Crystals of space group P2/m: calculated minimum direct gaps

The following table gives calculated minimum direct gaps for 12 crystals of space group P2/m. The calculations used PBE0@PBE and were carried out in GPAW. Structural relaxation was done separately, with r2SCAN, ahead of the calculations reported here. Unlike the other columns, the mean atomic mass needs no calculation, since the formula alone determines it.

```json
[
  {"crystal": "Si3SnO8", "mean atomic mass (u)": 27.58, "minimum direct gap (eV)": 5.8},
  {"crystal": "SiGe3O8", "mean atomic mass (u)": 31.16, "minimum direct gap (eV)": 5.0},
  {"crystal": "HfSi3O8", "mean atomic mass (u)": 32.56, "minimum direct gap (eV)": 4.5},
  {"crystal": "Zr3SiO8", "mean atomic mass (u)": 35.81, "minimum direct gap (eV)": 5.4},
  {"crystal": "Mg4HfSnO8", "mean atomic mass (u)": 37.32, "minimum direct gap (eV)": 6.0},
  {"crystal": "Nb2O5", "mean atomic mass (u)": 37.97, "minimum direct gap (eV)": 4.9},
  {"crystal": "SiSn3O8", "mean atomic mass (u)": 42.68, "minimum direct gap (eV)": 4.0},
  {"crystal": "HfZn4SnO8", "mean atomic mass (u)": 49.05, "minimum direct gap (eV)": 4.2},
  {"crystal": "WTeO6", "mean atomic mass (u)": 50.93, "minimum direct gap (eV)": 3.5},
  {"crystal": "HfGe4SnO8", "mean atomic mass (u)": 51.12, "minimum direct gap (eV)": 3.2},
  {"crystal": "Y4AsClO4", "mean atomic mass (u)": 53.00, "minimum direct gap (eV)": 2.7},
  {"crystal": "HfCd4SnO8", "mean atomic mass (u)": 62.49, "minimum direct gap (eV)": 3.1}
]
```

Of the crystals listed, Mg4HfSnO8 has the largest minimum direct gap (6.0 eV) and Y4AsClO4 has the smallest minimum direct gap (2.7 eV). The table shows an inverse tendency between minimum direct gap and mean atomic mass. A larger minimum direct gap mostly comes with a lower mean atomic mass.

A counterexample: Mg4HfSnO8 (minimum direct gap 6.0 eV, mean atomic mass 37.32 u) and SiGe3O8 (minimum direct gap 5.0 eV, mean atomic mass 31.16 u). The minimum direct gap of Mg4HfSnO8 is larger, yet its mean atomic mass is higher. The 5 crystals that contain silicon have a mean minimum direct gap of 4.9 eV. The others average 3.9 eV.